## Minimum direct gap, electron affinity and ionisation energy for a set of films that contain scandium

For 12 films that contain scandium, the table shows the minimum direct gap, electron affinity and ionisation energy. These were obtained from PBEsol calculations in VASP. These calculations start from structures relaxed with PBE.

| crystal | crystal structure | film | minimum direct gap (eV) | electron affinity (eV) | ionisation energy (eV) |
|---|---|---|---|---|---|
| YScO3(11-20) | P3m1 | 3.5 Å | 3.42 | 1.9 | 5.07 |
| ScN(110) | rock salt | 6.4 Å | 1.07 | 2.6 | 3.56 |
| Sc2SeC(11-20) | R-3m | 3.5 Å | 1.62 | 2.8 | 4.29 |
| ScAlO3(11-20) | R3c | 10.2 Å | 3.87 | 2.9 | 6.74 |
| Sc2InN3(110) | I4/mmm | 9.2 Å | 1.06 | 3.1 | 4.14 |
| KScTeS(11-20) | R3m | 6.1 Å | 1.09 | 3.2 | 4.31 |
| LiScS2(11-20) | R-3m | 7.4 Å | 1.97 | 3.6 | 5.52 |
| ScZnInO4(11-20) | R3m | 8.6 Å | 1.71 | 3.7 | 5.44 |
| ScPO4(100) | I-4 | 14.3 Å | 2.84 | 4.0 | 6.86 |
| Sc2GeTe4(100) | I-4m2 | 8.9 Å | 0.68 | 4.2 | 4.82 |
| Sc2Te2Se(11-20) | P-6m2 | 4.4 Å | 0.39 | 4.6 | 5.03 |
| ScAl2InO6(001) | P2_1/c | 10.3 Å | 1.70 | 5.3 | 6.97 |

The minimum direct gap of ScAlO3(11-20) is 3.87 eV, the largest in the table. The minimum direct gap of Sc2Te2Se(11-20) is 0.39 eV, the smallest. Crystals with a larger minimum direct gap mostly have a higher ionisation energy as well. There are exceptions. Compare YScO3(11-20) with ScAl2InO6(001). The minimum direct gap is larger for YScO3(11-20) (3.42 eV) than for ScAl2InO6(001) (1.70 eV). Still, the ionisation energy of YScO3(11-20) is lower, at 5.07 eV against 6.97 eV. The mean minimum direct gap is 2.71 eV for the 5 crystals that contain oxygen. It is 1.13 eV for the remaining crystals.